## Calculated ionisation energy and band gap for single layers that contain selenium

Below are the ionisation energy and band gap for 8 single layers that contain selenium. All values come from PBE calculations that I ran in Quantum ESPRESSO 7.5.

| crystal | ionisation energy (eV) | band gap (eV) |
|---|---|---|
| GeSnSe2S2 | 6.115 | 0.441 |
| SnSe2 | 6.051 | 0.769 |
| GaSe | 5.807 | 1.826 |
| Mo3Se2S4 | 5.695 | 1.587 |
| BiSb5Te3Se6 | 5.581 | 0.793 |
| Zr2TiSe6 | 5.408 | 0.153 |
| Ge2TeSe | 4.346 | 0.968 |
| Al2SeS2 | 4.053 | 0.535 |

Knowing the band gap of a crystal in this set tells me little about its ionisation energy. The ionisation energy ranges from 4.053 eV for Al2SeS2 to 6.115 eV for GeSnSe2S2.